**Computed density of states near the Fermi level and work function for sheets that contain sulfur**

For 6 sheets that contain sulfur, the density of states near the Fermi level and work function were calculated with PBE using PySCF. The results are tabulated below. Structures used here came from an earlier relaxation with PBE+D3(BJ).

| crystal | form | DOS within 0.2 eV of the Fermi level (states/eV per atom) | work function (eV) |
|---|---|---|---|
| TaS2 | 5 layers | 0.7 | 6.013 |
| MoSnSe2S2 | 2 layers | 0.3 | 5.701 |
| ReMoS4 | 2 layers | 0.5 | 4.246 |
| TaSnSe2S2 | 2 layers | 0.4 | 5.468 |
| TiSnSe2S2 | 2 layers | 0.2 | 5.904 |
| TaMoS4 | 2 layers | 0.5 | 6.044 |

The work function ranged from 4.246 eV for ReMoS4 up to 6.044 eV for TaMoS4. Across these crystals, the work function showed no clear dependence on the density of states near the Fermi level.